# Computed density, lattice parameter c and mean nearest-neighbour distance of crystals of space group Cc that contain nitrogen

We ran SevenNet-l3i5 calculations in SevenNet on 8 crystals of space group Cc that contain nitrogen, and the table shows the resulting density, lattice parameter c and mean nearest-neighbour distance. The mean atomic mass is included for reference and is fixed by the formula, not by any calculation.

```
crystal,density (g/cm³),mean atomic mass (u),c (Å),mean nearest-neighbour distance (Å)
GeCN2O,4.27,25.73,4.4975,1.512
GaAl3N4,3.94,25.84,5.4312,1.908
Si2GeN4,4.24,26.40,5.7227,1.762
SiGeN2O,3.66,28.95,5.0298,1.705
Si3Ge3N8,4.22,29.59,5.8272,1.766
Al2InN3,4.79,35.13,6.1602,1.941
Si2PbN4,6.22,45.63,5.8734,1.788
Ga3P2N,4.56,47.52,6.3182,2.113
```

The lattice parameter c and the mean atomic mass broadly move together here, with a larger lattice parameter c typically paired with a higher mean atomic mass. One exception to this is GaAl3N4, which has a larger lattice parameter c than SiGeN2O (5.4312 Å against 5.0298 Å), yet its mean atomic mass of 25.84 u is lower than the 28.95 u of SiGeN2O. Of all the crystals in the table, Ga3P2N has the largest lattice parameter c at 6.3182 Å, while GeCN2O has the smallest at 4.4975 Å. A similar lattice parameter c does not guarantee a similar mean atomic mass, as Si3Ge3N8 and Si2PbN4 show. Their lattice parameter c values are 5.8272 Å and 5.8734 Å, but their mean atomic mass values are 29.59 u and 45.63 u. For the 4 crystals that contain germanium, the lattice parameter c averages 5.2693 Å, whereas the other crystals come to 5.9458 Å on average.